This table collects the elastic constant C12, elastic constant C11, lattice parameter a and Debye temperature of 6 crystals with the half-Heusler structure. Each value was calculated in the unnamed code with HSE06.

| crystal | C12 (GPa) | C11 (GPa) | a (Å) | elastic Debye temperature (K) |
|---|---|---|---|---|
| InNiSn | 60.50 | 160.0 | 6.1596 | 286 |
| InAuSn | 56.86 | 94.1 | 6.6466 | 159 |
| PtRhSi | 128.92 | 456.2 | 5.5981 | 360 |
| CoPtSi | 134.67 | 403.3 | 5.4432 | 385 |
| TiNiGe | 111.43 | 270.1 | 5.6040 | 506 |
| InCuSn | 46.16 | 100.5 | 6.3930 | 217 |

The lattice parameter a ranges from 5.4432 Å for CoPtSi to 6.6466 Å for InAuSn. Crystals with a higher elastic constant C11 tend to have a smaller lattice parameter a. PtRhSi and CoPtSi run against this tendency. PtRhSi has the higher elastic constant C11 of the two (456.2 GPa and 403.3 GPa), while its lattice parameter a is larger (5.5981 Å and 5.4432 Å).